### A comparison of formation energies across crystals of four elements

Using PBEsol in Quantum ESPRESSO, I worked out the formation energies for 9 crystals of four elements, and these calculated values make up the table below. The mean atomic mass in the table is not a calculated result, as it follows directly from the chemical formula.

```
crystal      structure  mean atomic mass (u)  formation energy (eV/atom)
ScGaB2N4            Cm                  24.0                     -0.7642
KNaNiF4           I4mm                  28.1                     -2.2525
Ca2MnNiO6       P4/mmm                  29.0                     -1.9658
Sn2BrNF4          Pmmm                  50.9                     -1.1407
BaZnAsF         P4/nmm                  74.2                     -1.8944
TaWSi3Ge            Cm                  86.9                     -0.3921
BaTiNi2Sb2         R3m                  91.0                     -0.5942
LaZrCoAu          Amm2                 121.5                     -0.2739
Ga2Tl2Te3Se       Pma2                 126.2                     -0.3689
```

On the whole, crystals with a higher mean atomic mass also have a higher formation energy, although the pattern is not perfect. One exception concerns Ca2MnNiO6 and ScGaB2N4. The mean atomic mass is higher for Ca2MnNiO6 (29.0 u) than for ScGaB2N4 (24.0 u), while the formation energy of Ca2MnNiO6, at -1.9658 eV/atom, is lower than that of ScGaB2N4, at -0.7642 eV/atom. The formation energy ranges from -2.2525 eV/atom for KNaNiF4 up to -0.2739 eV/atom for LaZrCoAu. It should be remembered that these calculations cannot tell us whether every one of these crystals can be made. Some are known only on paper.